Calculated defect formation energy and maximum gap near the Fermi level across sulfur vacancies

Here we compare 13 sulfur vacancies by their defect formation energy and maximum gap near the Fermi level. Every value comes from an r2SCAN calculation in VASP 6.6.1.

<table>
<tr><th>crystal</th><th>crystal structure</th><th>defect</th><th>defect formation energy (eV)</th><th>max. gap near the Fermi level (eV)</th></tr>
<tr><td>Hg2SeS</td><td>P-4m2</td><td>S vacancy, cell of 31 atoms</td><td>1.2</td><td>0.593</td></tr>
<tr><td>TiSn3S8</td><td>R-3m</td><td>S vacancy (next to 3 Sn), cell of 23 atoms</td><td>1.4</td><td>0.410</td></tr>
<tr><td>SnSeS</td><td>Imma</td><td>S vacancy, cell of 23 atoms</td><td>1.7</td><td>0.250</td></tr>
<tr><td>SnPbTeS</td><td>R3m</td><td>S vacancy, cell of 27 atoms</td><td>2.3</td><td>0.280</td></tr>
<tr><td>KBiS2</td><td>R-3m</td><td>S vacancy, cell of 27 atoms</td><td>2.4</td><td>1.349</td></tr>
<tr><td>ZnGa2S4</td><td>I-4</td><td>S vacancy, cell of 34 atoms</td><td>2.9</td><td>2.626</td></tr>
<tr><td>CrAl3Cd2S8</td><td>R-3m</td><td>S vacancy (next to 3 Al and 1 Cd), cell of 27 atoms</td><td>3.3</td><td>0.761</td></tr>
<tr><td>ScZrAgS4</td><td>Imma</td><td>S vacancy (next to 1 Ag, 1 Sc and 2 Zr), cell of 27 atoms</td><td>3.5</td><td>0.974</td></tr>
<tr><td>Ga4TeSeS2</td><td>–</td><td>S vacancy (site 1 of 2), sheet, cell of 31 atoms</td><td>3.6</td><td>1.119</td></tr>
<tr><td>Na3AgS2</td><td>Ibam</td><td>S vacancy, cell of 23 atoms</td><td>3.8</td><td>1.487</td></tr>
<tr><td>Zn2SeS</td><td>R3m</td><td>S vacancy, cell of 27 atoms</td><td>4.1</td><td>2.092</td></tr>
<tr><td>Zn2CdS3</td><td>I-4m2</td><td>S vacancy (next to 4 Zn), cell of 29 atoms</td><td>4.1</td><td>2.229</td></tr>
<tr><td>Rb2Li2SeS</td><td>P2_1/m</td><td>S vacancy, cell of 23 atoms</td><td>5.1</td><td>2.110</td></tr>
</table>

The defect formation energy ranges from 1.2 eV for the S vacancy in Hg2SeS up to 5.1 eV for the S vacancy in Rb2Li2SeS. Crystals with a larger maximum gap near the Fermi level mostly have a higher defect formation energy as well. Compare the S vacancy in ZnGa2S4 with the S vacancy in Na3AgS2. The maximum gap near the Fermi level is larger for the S vacancy in ZnGa2S4, 2.626 eV against 1.487 eV, and still the defect formation energy of the S vacancy in ZnGa2S4 is lower: 2.9 eV against 3.8 eV. Split the table in two: 3 crystals contain tin and average a defect formation energy of 1.8 eV, and the remaining ones average 3.4 eV. Each defect is neutral, and its energy describes the exchange of atoms with the pure elements.